We calculate the net spin moment per atom and band gap on the k-point mesh of 13 crystals of three elements with PBE+U, using VASP, and collect the values in the table below. Zero stands for any gap under 0.1 eV.

| crystal | net moment per atom (μB) | gap on the k-point mesh (eV) |
|---|---|---|
| GdOF (Fddd) | 0.00 | 4.64 |
| Sr4Mn3F14 (P-62m) | 0.24 | 3.95 |
| Ca2Mn7F18 (P-1) | 0.18 | 3.71 |
| CoS2O5 (C2/c) | 0.00 | 2.38 |
| Ba2Fe3O5 (P2/m) | 0.00 | 1.17 |
| V4AgO10 (Cm) | 0.07 | 0.32 |
| MnCd6O8 (Fm-3m) | 0.20 | 0.15 |
| EuCo3Si2 (Imma) | 1.08 | 0.00 |
| VAg8O6 (P6_3cm) | 0.00 | 0.00 |
| Eu2In8Pd (P4/mmm) | 0.00 | 0.00 |
| Eu3CrB7 (Cmcm) | 1.78 | 0.00 |
| GdNi5Pb (P6_3/mmc) | 0.90 | 0.00 |
| Eu2Al5Ag5 (Pmmm) | 0.00 | 0.00 |

The 3 crystals that contain fluorine have a mean band gap on the k-point mesh of 4.10 eV, the others a mean of 0.40 eV. Sorting by band gap on the k-point mesh leaves the net spin moment per atom without a recognizable pattern.